**Calculated Poisson's ratio, transverse speed of sound and lattice parameter c of crystals of the NiAs type**

Here 6 crystals of the NiAs type are set side by side by their Poisson's ratio, transverse speed of sound and lattice parameter c. Every value was computed with PBEsol using the unnamed code.

| crystal | Poisson's ratio | transverse speed of sound (km/s) | c (Å) |
|---|---|---|---|
| MoP | 0.23 | 4.551 | 6.3977 |
| ThSi | 0.35 | 1.796 | 7.3053 |
| AuBi | 0.39 | 1.248 | 5.5312 |
| RhPb | 0.36 | 1.769 | 5.7391 |
| NbAs | 0.33 | 2.827 | 6.9658 |
| AuPb | 0.39 | 1.137 | 5.5905 |

The Poisson's ratio and the lattice parameter c tend to pull in opposite directions: where the Poisson's ratio is higher, the lattice parameter c is usually smaller. The comparison between ThSi and MoP breaks the pattern. The Poisson's ratio is 0.35 for ThSi and 0.23 for MoP, but the lattice parameter c of ThSi, 7.3053 Å, is larger than the 6.3977 Å found for MoP. Of all the crystals listed, ThSi has the largest lattice parameter c, namely 7.3053 Å, and AuBi the smallest, namely 5.5312 Å.